Table of density of states near the Fermi level and mean nearest-neighbour distance for single layers

The table below lists the density of states near the Fermi level and mean nearest-neighbour distance of 12 single layers. All values were calculated with PBE in GPAW 26.7.0.

| crystal | DOS within 0.2 eV of the Fermi level (states/eV per atom) | mean nearest-neighbour distance (Å) |
|---|---|---|
| YCI | 0.30 | 2.26 |
| YZrCl2 | 0.90 | 2.70 |
| PtMoTe2S2 | 0.73 | 2.51 |
| GeSn2Te6 | 0.70 | 2.87 |
| HfWTe2Se2 | 0.59 | 2.66 |
| ReWTe4 | 0.33 | 2.71 |
| HfBiCl | 0.59 | 2.80 |
| LiGaSeS | 1.33 | 2.47 |
| CrSeS | 0.73 | 2.39 |
| Sc2C2IBr | 0.33 | 2.11 |
| NaGaSeS | 1.30 | 2.63 |
| KGaSeS | 1.40 | 2.79 |

- The values in the table do not show any clear tendency linking the density of states near the Fermi level with the mean nearest-neighbour distance.
- Among the crystals, 3 contain gallium. Their mean density of states near the Fermi level is 1.34 states/eV per atom, compared with 0.58 states/eV per atom for the remaining ones.
- The density of states near the Fermi level ranges from 0.30 states/eV per atom for YCI to 1.40 states/eV per atom for KGaSeS.